Elastic constant C44, maximum zone-centre phonon frequency without LO shift and elastic constant C12 of crystals of four elements

Table 1 gives calculated values of elastic constant C44, maximum zone-centre phonon frequency without LO shift and elastic constant C12 for 14 crystals of four elements. The calculations used PET-OMAD-S+D3(BJ) and were run in UPET.

| crystal | structure | C44 (GPa) | max. phonon at Γ, no LO shift (cm⁻¹) | C12 (GPa) |
|---|---|---|---|---|
| In4GeBi2Te | I-42m | 16 | 224 | 35.5 |
| Zn5CdTe3Se3 | P3m1 | 18 | 238 | 44.4 |
| WMoTe2S2 | P-6m2 | 32 | 426 | 50.0 |
| InCd2AgSe4 | I-42m | 20 | 213 | 52.5 |
| AlGaInP3 | P3m1 | 31 | 443 | 53.6 |
| MgCdHgS3 | P3m1 | 13 | 361 | 54.0 |
| Mo4TeSe3S4 | P3m1 | 26 | 436 | 59.7 |
| GaInAsN | P3m1 | 24 | 614 | 72.5 |
| YSc2InN4 | P4mm | 118 | 622 | 91.3 |
| AlGaIn4N6 | P3m1 | 50 | 755 | 112.5 |
| Sc2AlGaN4 | P3m1 | 58 | 748 | 123.2 |
| Sc2AlInN4 | P3m1 | 50 | 725 | 126.4 |
| Y2GaInN4 | P-42m | 34 | 606 | 127.4 |
| Y2ScGaN4 | R3m | 89 | 640 | 136.9 |

Across the table, the maximum zone-centre phonon frequency without LO shift is highest for AlGaIn4N6 and lowest for InCd2AgSe4. The two values are 755 cm⁻¹ and 213 cm⁻¹. The data show a tendency for the maximum zone-centre phonon frequency without LO shift and the elastic constant C44 to move together. A crystal with a higher maximum zone-centre phonon frequency without LO shift mostly has a higher elastic constant C44. One exception concerns AlGaIn4N6 and YSc2InN4. Of the two, AlGaIn4N6 has the higher maximum zone-centre phonon frequency without LO shift, at 755 cm⁻¹ compared with 622 cm⁻¹. Its elastic constant C44 of 50 GPa is nevertheless lower than the 118 GPa found for YSc2InN4. A further exception is MgCdHgS3, which has a higher maximum zone-centre phonon frequency without LO shift than InCd2AgSe4 (361 cm⁻¹ against 213 cm⁻¹). Its elastic constant C44, however, is lower, at 13 GPa against 20 GPa.